Calculated maximum atomic spin moment and degree of spin polarisation near the Fermi level of crystals of space group P6/mmm

For 7 crystals of space group P6/mmm, the maximum atomic spin moment and degree of spin polarisation near the Fermi level were calculated with WC using FLEUR, and the results are given below. Relaxed structures from r2SCAN served as input for the calculations reported here.

| crystal | max. spin moment of an atom (μB) | degree of spin polarisation (%) |
|---|---|---|
| MnB2 | 2.0 | 6.5 |
| FeSn | 2.1 | 18.2 |
| LuNi5 | 0.4 | 20.3 |
| FeSb | 2.3 | 36.5 |
| CrB2 | 1.2 | 41.7 |
| InFe | 2.2 | 48.7 |
| LuCo5 | 1.6 | 78.5 |

Of all entries, LuCo5 has the highest degree of spin polarisation near the Fermi level, at 78.5 %, and MnB2 the lowest, at 6.5 %. In this table, the degree of spin polarisation near the Fermi level does not follow the maximum atomic spin moment in any clear way.